**A table of band gap and lattice parameter a for crystals of space group P6_3/mcm that contain oxygen**

Below are the band gap and lattice parameter a of 6 crystals of space group P6_3/mcm that contain oxygen. All values were calculated with PBEsol in VASP 6.6.1.

```
crystal  band gap (eV)  a (Å)
Tl2CO3             0.4  5.649
K2CO3              4.3  5.492
In2CO3             0.0  5.384
Ta3SnO6            0.0  5.061
Na2CO3             4.2  5.020
Li2CO3             3.6  4.593
```

Each step down the group in the series Li2CO3 3.6 eV, Na2CO3 4.2 eV, K2CO3 4.3 eV leads to a higher band gap. Comparing the lattice parameter a with the band gap across the table reveals no clear pattern. Although Ta3SnO6 and Na2CO3 are close in lattice parameter a (5.061 Å against 5.020 Å), their band gaps are clearly apart: 0.0 eV for Ta3SnO6 and 4.2 eV for Na2CO3.